**Density of states near the Fermi level and maximum atomic spin moment for point defects in crystals that contain iridium**

The table below lists the density of states near the Fermi level and maximum atomic spin moment of 15 point defects in crystals that contain iridium, calculated at the r2SCAN level with the unnamed code. The geometries used here are those obtained from an earlier relaxation with PBEsol.

<table>
<tr><th>crystal</th><th>crystal structure</th><th>defect</th><th>DOS within 0.4 eV of the Fermi level (states/eV per atom)</th><th>max. spin moment of an atom (μB)</th></tr>
<tr><td>CaIrO3</td><td>Cmcm</td><td>Ta-doped, cell of 30 atoms</td><td>0.26</td><td>0.40</td></tr>
<tr><td>Na2IrO3</td><td>C2/m</td><td>Na vacancy (site 3 of 3), cell of 35 atoms</td><td>0.33</td><td>0.53</td></tr>
<tr><td>Ga3Co2Ir</td><td>P4/mmm</td><td>Ir vacancy, cell of 23 atoms</td><td>0.38</td><td>0.77</td></tr>
<tr><td>NbVIr2O8</td><td>Pmmm</td><td>N-doped, cell of 24 atoms</td><td>0.39</td><td>0.87</td></tr>
<tr><td>CoIrSiGe</td><td>P2_1</td><td>Si vacancy, cell of 31 atoms</td><td>0.35</td><td>1.11</td></tr>
<tr><td>Co3IrRu</td><td>Cm</td><td>25% Cu</td><td>1.02</td><td>2.03</td></tr>
<tr><td>PtIr6</td><td>Immm</td><td>25% Co</td><td>0.93</td><td>2.04</td></tr>
<tr><td>Co3Ir</td><td>P-6m2</td><td>Co vacancy (next to 12 Co), cell of 35 atoms</td><td>0.87</td><td>2.05</td></tr>
<tr><td>Co5Ir5Ru2</td><td>P3m1</td><td>25% Pt</td><td>0.93</td><td>2.15</td></tr>
<tr><td>Al4CoCu2Ir</td><td>Cmm2</td><td>Fe-doped, cell of 32 atoms</td><td>0.15</td><td>2.18</td></tr>
<tr><td>TaCo2Ir</td><td>P4/mmm</td><td>Co-on-Ta antisite, cell of 32 atoms</td><td>0.66</td><td>2.24</td></tr>
<tr><td>MnIrB2P2</td><td>P1</td><td>S-doped, cell of 36 atoms</td><td>0.27</td><td>2.75</td></tr>
<tr><td>Mn2IrGe</td><td>F-43m</td><td>As-doped, cell of 32 atoms</td><td>0.82</td><td>3.35</td></tr>
<tr><td>Mn2CoIrGe2</td><td>P-6m2</td><td>Ru-doped, cell of 36 atoms</td><td>0.49</td><td>3.52</td></tr>
<tr><td>Mn3AlIr4</td><td>Im-3m</td><td>Si-doped, cell of 32 atoms</td><td>0.45</td><td>3.73</td></tr>
</table>

For density of states near the Fermi level, the extremes are Co3IrRu with 25% Cu at 1.02 states/eV per atom and Fe-doped Al4CoCu2Ir at 0.15 states/eV per atom, the former being the highest and the latter the lowest in the table. In this table there is no clear relationship between density of states near the Fermi level and maximum atomic spin moment. Splitting the table, the 3 crystals that contain oxygen give a mean density of states near the Fermi level of 0.33 states/eV per atom and the others 0.61 states/eV per atom.